### Sulfur-doped crystals: substitution energy and distance to the site's neighbours

For 8 sulfur-doped crystals, substitution energy and distance to the site's neighbours were calculated with PET-OMat-S, using UPET. The results are collected below.

| crystal | crystal structure | defect | substitution energy (eV) | mean distance to neighbours (Å) |
|---|---|---|---|---|
| Sb4Te3Se3 | – | S-doped, sheet, cell of 20 atoms | -0.05 | 2.70 |
| CdHClO | P6_3mc | S-doped, cell of 32 atoms | 2.56 | 2.67 |
| Hg3Te2Se | I-4m2 | S-doped, cell of 30 atoms | 0.22 | 2.66 |
| HfP | P6_3/mmc | S-doped, cell of 32 atoms | 0.11 | 2.58 |
| Al3GaSb2P2 | P-4m2 | S-doped, cell of 32 atoms | -0.06 | 2.51 |
| SrCuP | P6_3/mmc | S-doped, cell of 24 atoms | -0.48 | 2.51 |
| TiMo3C2N2 | P-3m1 | S-doped, cell of 32 atoms | 0.46 | 2.31 |
| B6AsP5 | Cm | S-doped, cell of 36 atoms | 1.28 | 2.00 |

- S-doped CdHClO has the highest substitution energy in the table (2.56 eV), and S-doped SrCuP has the lowest substitution energy (-0.48 eV).
- Distance to the site's neighbours and substitution energy do not appear to be linked in any clear way here.
- With distances to the site's neighbours of 2.67 Å and 2.66 Å, S-doped CdHClO and S-doped Hg3Te2Se are close in distance to the site's neighbours. Their substitution energies, 2.56 eV and 0.22 eV, differ clearly.

The defects are neutral, and their energies are for atoms exchanged with the pure elements.